Density, volume per atom and band gap for a set of crystals that contain strontium

The table below gives the density, volume per atom and band gap of 9 crystals that contain strontium. All values were calculated with r2SCAN in VASP 6.6.1.

```
crystal                 density (g/cm³)  volume per atom (Å³)  band gap (eV)
Sr2ZnP2 (I4/mmm)                    3.4                  29.7          0.748
BaSr (P4/mmm)                       3.0                  62.0          0.000
Ba3SrS6 (Imm2)                      4.1                  28.0          1.687
Cs2Sr8Si3S5 (Fmm2)                  3.4                  33.2          0.000
Ba3SrNi4O8 (Imm2)                   5.9                  15.3          0.792
BaSrTaAlO6 (F-43m)                  7.2                  12.3          4.093
K5SrCaP3 (I-4m2)                    2.1                  32.4          0.898
BaSr2Ti4PbO12 (P4/mmm)              6.1                  12.2          2.268
SrRu2As2 (I4/mmm)                   7.3                  19.9          0.000
```

If one sorts the crystals by density, the volume per atom mostly moves the other way: a higher density tends to come with a smaller volume per atom. One exception is SrRu2As2. Its density is higher than that of BaSr2Ti4PbO12 (7.3 g/cm³ against 6.1 g/cm³), and still its volume per atom, at 19.9 Å³, is larger than that of BaSr2Ti4PbO12, at 12.2 Å³. Density equals mean atomic mass over volume per atom. For SrRu2As2 the volume per atom is larger than for BaSr2Ti4PbO12, yet its atoms are heavier on average (87.9 u against 45.2 u), and this is why SrRu2As2 ends up the denser of the two. The mean density is 6.4 g/cm³ for the 3 crystals that contain oxygen and 3.9 g/cm³ for all others. No crystal in the table exceeds the density of SrRu2As2, which is 7.3 g/cm³, and none falls below that of K5SrCaP3, which is 2.1 g/cm³.